Data set on crystals that contain hafnium: maximum atomic spin moment, density of states near the Fermi level and degree of spin polarisation near the Fermi level

For 6 crystals that contain hafnium, the maximum atomic spin moment, density of states near the Fermi level and degree of spin polarisation near the Fermi level were computed with SCAN using VASP 6.6.1, and the results are collected in the following table.

| crystal | max. spin moment of an atom (μB) | DOS within 0.2 eV of the Fermi level (states/eV per atom) | degree of spin polarisation (%) |
|---|---|---|---|
| Sr2HfRuO6 (P4/mmm) | 1.42 | 0.2 | 100.0 |
| HfCo (CsCl type) | 1.43 | 0.4 | 51.5 |
| Hf2RuSiN4 (Pmmm) | 1.25 | 0.2 | 44.8 |
| HfTiCrN3 (I4mm) | 2.43 | 0.3 | 24.2 |
| ZrHfCrN3 (I4mm) | 2.96 | 0.3 | 6.6 |
| Hf3VCN3 (Amm2) | 1.67 | 0.2 | 2.3 |

The lowest degree of spin polarisation near the Fermi level was calculated for Hf3VCN3, 2.3 %, whereas Sr2HfRuO6 reaches the highest degree of spin polarisation near the Fermi level in the set, 100.0 %. The maximum atomic spin moments roughly run against the degrees of spin polarisation near the Fermi level, with the smaller maximum atomic spin moments found mostly among the crystals of higher degree of spin polarisation near the Fermi level. Compare Sr2HfRuO6 and Hf2RuSiN4: the degree of spin polarisation near the Fermi level is higher for Sr2HfRuO6 (100.0 % against 44.8 %), whereas the maximum atomic spin moment of Sr2HfRuO6 is larger (1.42 μB against 1.25 μB). This does not follow the tendency.